For 11 crystals that contain bismuth, the band gap and formation energy were calculated with r2SCAN+D3(BJ) in VASP 6.6.1 and are given below. The mean atomic mass follows directly from the composition and is not a calculated quantity.

```
crystal      structure  mean atomic mass (u)  band gap (eV)  formation energy (eV/atom)
Bi2BrClO2         Imma                 94.22           2.70                       -1.43
Cu2Bi2SeSO2       P4mm                 86.01           0.75                       -0.80
Bi5SbS9             Cm                 97.01           0.92                       -0.44
BiSbS3            C2/m                 85.38           1.25                       -0.36
Bi4Te3Se3         C2/m                145.56           0.56                       -0.34
BiSb2AsS6           Cm                 71.98           1.02                       -0.30
Bi5AsTe5Se4       P3m1                138.25           0.27                       -0.26
GeSnBi4Te8          Cm                146.29           0.27                       -0.22
BiSbTe3         P2_1/m                142.71           0.50                       -0.20
BiAsTe2S           R3m                114.23           0.00                       -0.08
Bi8PSe3           P3m1                161.64           0.00                       -0.06
```

Formation energy and band gap mostly move in opposite directions in this set. Compare BiSbS3 and Cu2Bi2SeSO2: formation energy -0.36 eV/atom and -0.80 eV/atom, band gap 1.25 eV and 0.75 eV. Despite the higher formation energy, BiSbS3 has the larger band gap.